### Nickel-doped crystals: substitution energy, change in volume per atom and distance to the site's neighbours

The table lists substitution energy, change in volume per atom and distance to the site's neighbours for 17 nickel-doped crystals. All values are calculated with MACE-MPA-0 in MACE 0.3.16.

```
crystal,crystal structure,defect,substitution energy (eV),change in volume (%),mean distance to neighbours (Å)
CoTe2,Pnnm,"Ni-doped, cell of 24 atoms",0.0,0.71,2.62
NbAlCo2,Heusler,"Ni-doped, cell of 32 atoms",0.0,0.32,2.57
Co,fcc,"Ni-doped, cell of 27 atoms",0.0,0.07,2.50
NbCrP,Pnma,"Ni-doped, cell of 24 atoms",-0.3,-0.13,2.66
Fe6PdPt,P4/mmm,"Ni-doped, cell of 32 atoms",-0.3,-0.17,2.62
Al3CuPt,P3m1,"Ni-doped, cell of 30 atoms",-1.0,-0.41,2.63
Ti2Cu,I4/mmm,"Ni-doped, cell of 27 atoms",-0.6,-0.52,2.77
Al4RhRu3,Im-3m,"Ni-doped, cell of 32 atoms",0.7,-0.53,2.60
TaCo2Ru,P4/mmm,"Ni-doped, cell of 32 atoms",-0.3,-0.71,2.62
PtMo3,Pm-3n,"Ni-doped, cell of 32 atoms",0.8,-0.87,2.75
CaRh2,cubic Laves,"Ni-doped, cell of 24 atoms",0.2,-0.91,2.63
Al4RhIr,P4/mmm,"Ni-doped, cell of 24 atoms",0.9,-1.06,2.56
PdPb2,I4/mcm,"Ni-doped, cell of 24 atoms",1.0,-1.08,2.94
Cu4Pd,C2/m,"Ni-doped, cell of 30 atoms",0.5,-1.22,2.57
ScPtSb,half-Heusler,"Ni-doped, cell of 24 atoms",1.0,-1.33,2.68
GaAlP2,R3m,"Ni-doped, cell of 28 atoms",1.1,-1.59,2.23
SrLiSbS3,P2_1/c,"Ni-doped, cell of 24 atoms",2.5,-2.29,2.33
```

Mostly, a crystal with a larger change in volume per atom has a lower substitution energy. An exception is Ni-doped CoTe2: its change in volume per atom is larger than that of Ni-doped Al3CuPt (0.71 % against -0.41 %), yet its substitution energy is higher (0.0 eV against -1.0 eV). Likewise, Ni-doped NbAlCo2 has a larger change in volume per atom than Ni-doped Ti2Cu (0.32 % against -0.52 %) but a higher substitution energy (0.0 eV against -0.6 eV). Mean substitution energy: -0.4 eV for the 3 crystals that contain copper, 0.5 eV for the rest. Ni-doped SrLiSbS3 tops the table in substitution energy with 2.5 eV, and Ni-doped Al3CuPt comes last with -1.0 eV.